We start with a table of 17 crystals that contain oxygen. Its columns show the effective electron mass and minimum direct gap, each calculated with VASP 6.6.1 at the mBJ level. These calculations start from crystal structures that had been relaxed with another method, namely r2SCAN.

| crystal | structure | electron mass (mₑ) | minimum direct gap (eV) |
|---|---|---|---|
| CsZnAs3O6 | R3 | 0.96 | 4.50 |
| HfTi2SiO8 | Pmmm | 1.03 | 2.49 |
| NaCoO2 | R-3m | 1.85 | 4.13 |
| LuHfNO2 | Pmma | 0.52 | 2.72 |
| CsHgAs3O6 | R3 | 1.28 | 3.04 |
| Al2SiO5 | P-1 | 0.45 | 7.75 |
| Li3Cu5O4 | C2 | 1.78 | 1.58 |
| ScAl2BiO6 | P-3m1 | 1.27 | 3.67 |
| LaNbO4 | Cmmm | 1.12 | 3.26 |
| Sr3HfTiO7 | I4mm | 0.93 | 3.21 |
| PbZrO3 | I4/m | 0.54 | 3.52 |
| Ag2GePbO4 | Ama2 | 0.92 | 2.40 |
| CaAlSbO | P6_3mc | 0.31 | 2.49 |
| SrWO4 | I4_1/a | 4.00 | 5.50 |
| GeO2 | P6_222 | 0.47 | 6.06 |
| ScAlO3 | P6_3/mmc | 1.83 | 5.85 |
| MgZn2O3 | Imm2 | 0.38 | 3.28 |

For these crystals, the minimum direct gap and the effective electron mass do not appear to be related in any clear way.